Table of band gap and mean nearest-neighbour distance for crystals of space group P-4m2 that contain tellurium

In the table, 6 crystals of space group P-4m2 that contain tellurium are given with their band gap and mean nearest-neighbour distance, which were obtained from PBE+D3 calculations in CP2K. Unlike the other columns, the mean atomic mass follows directly from the formula.

| crystal | band gap (eV) | mean nearest-neighbour distance (Å) | mean atomic mass (u) |
|---|---|---|---|
| Mg4Te3Se | 2.079 | 2.732 | 69.9 |
| Ca4Te3Se | 2.346 | 2.969 | 77.8 |
| Zn2TeSe | 0.976 | 2.530 | 84.3 |
| Zn4Te3Se | 1.031 | 2.591 | 90.4 |
| ZnCdTe2 | 0.887 | 2.713 | 108.2 |
| HgCdTe2 | 0.000 | 2.841 | 142.1 |

Of all crystals in the table, HgCdTe2 has the smallest band gap (0.000 eV) and Ca4Te3Se the largest (2.346 eV). In general, the band gap is smaller where the mean atomic mass is higher. This does not hold for every pair. Ca4Te3Se has a higher mean atomic mass than Mg4Te3Se (77.8 u against 69.9 u), but a larger band gap (2.346 eV against 2.079 eV).